The table lists the densities of states near the Fermi level of 15 crystals of three elements, calculated with PBE in Quantum ESPRESSO. Crystal structures were relaxed beforehand with PBEsol. The mean atomic mass is not a calculated quantity. It follows directly from the chemical formula.

| crystal | structure | DOS within 0.2 eV of the Fermi level (states/eV per atom) | mean atomic mass (u) |
|---|---|---|---|
| Co2NiSi6 | I4/mmm | 0.240 | 38.3 |
| ScInO3 | cubic perovskite | 0.496 | 41.6 |
| Li3WCl6 | Fm-3m | 0.898 | 41.7 |
| VWO5 | I4mm | 0.319 | 45.0 |
| TiWO4 | Cmmm | 0.599 | 49.3 |
| TiSiGe | F222 | 0.364 | 49.5 |
| Al3CuAg | P2/m | 0.276 | 50.5 |
| TiMoN | Imma | 0.609 | 52.6 |
| LaNi4Cu | P-6m2 | 1.028 | 72.9 |
| NiCu2Ag | R3m | 0.537 | 73.4 |
| ZrTaN2 | P-3m1 | 0.404 | 75.0 |
| YAg3Si2 | P6/mmm | 0.404 | 78.1 |
| TaNbC | P3m1 | 0.292 | 95.3 |
| InAg2Au2 | P3m1 | 0.289 | 144.9 |
| AuPdBi8 | C222 | 0.581 | 197.5 |

Within this table, mean atomic mass does not follow density of states near the Fermi level in any evident way. The density of states near the Fermi level ranges from 0.240 states/eV per atom for Co2NiSi6 to 1.028 states/eV per atom for LaNi4Cu.